# Band gaps for a set of crystals that contain selenium

The band gaps in the following table are calculated values. They were obtained with HSE06+D3(BJ) in VASP for 14 crystals that contain selenium. Note the two steps: the structures were relaxed with PBE, and the properties were calculated afterwards with a different method. Keep in mind that the mean atomic mass is given by the formula. It is not an output of the calculations.

```
crystal        structure  mean atomic mass (u)  band gap (eV)
Hg6Se5S             P3m1                 135.9          0.000
Zn3HgTe2Se2         P3m1                 101.2          0.412
ZnCdTeSe             R3m                  96.1          0.756
ZnPbTeSe             R3m                 119.8          1.139
Rb2Na2Se3S3           Cm                  55.0          1.165
RbK3Te4Se            R3m                  88.0          1.249
BaHgPbSe3            P-6                 130.3          1.521
Cs5AgSe2S             Cm                 106.9          1.661
Cd2SeS              P3m1                  84.0          1.670
Zn2CdSe3            P3m1                  80.0          1.750
Rb2K2Se3S3            Cm                  58.2          1.800
NaAgBi2P4Se12         P1                  81.0          2.476
SiSe2              I-42d                  62.0          3.412
ZnBe3Se4           P-43m                  51.0          3.622
```

The mean atomic mass and the band gap tend to move in opposite directions in this table, although not every pair of crystals follows the pattern. Not every pair fits. Take BaHgPbSe3 (mean atomic mass 130.3 u, band gap 1.521 eV) and ZnCdTeSe (mean atomic mass 96.1 u, band gap 0.756 eV): BaHgPbSe3 has the higher mean atomic mass, yet its band gap is larger. On average, the band gap is 0.644 eV for the 3 crystals that contain mercury. For the remaining crystals it is 1.882 eV. Of all crystals in the table, ZnBe3Se4 has the largest band gap (3.622 eV), and Hg6Se5S has the smallest band gap (0.000 eV).